Calculations with PBEsol in the unnamed plane-wave code give the density, Drude plasma energy and product of resistivity and mean free path of 6 crystals that contain ruthenium, collected in the table.

```
crystal	structure	density (g/cm³)	Drude plasma energy (eV)	resistivity × mean free path (×10⁻¹⁶ Ω m²)
Nb2CuRu	P4/mmm	9.61	5.003	9.7
RuP2	Immm	6.18	5.247	13.2
NbRuN2	P-6m2	8.95	4.263	8.3
NbRuMo2	F-43m	10.44	5.234	8.1
Ta2RuCN2	Pm	12.42	2.913	16.7
Ti2RuMo	P4/mmm	8.27	6.749	6.8
```

A higher density mostly goes with a lower Drude plasma energy. NbRuMo2 departs from this trend: its density of 10.44 g/cm³ exceeds the 8.95 g/cm³ of NbRuN2, yet its Drude plasma energy of 5.234 eV is higher than the 4.263 eV of NbRuN2.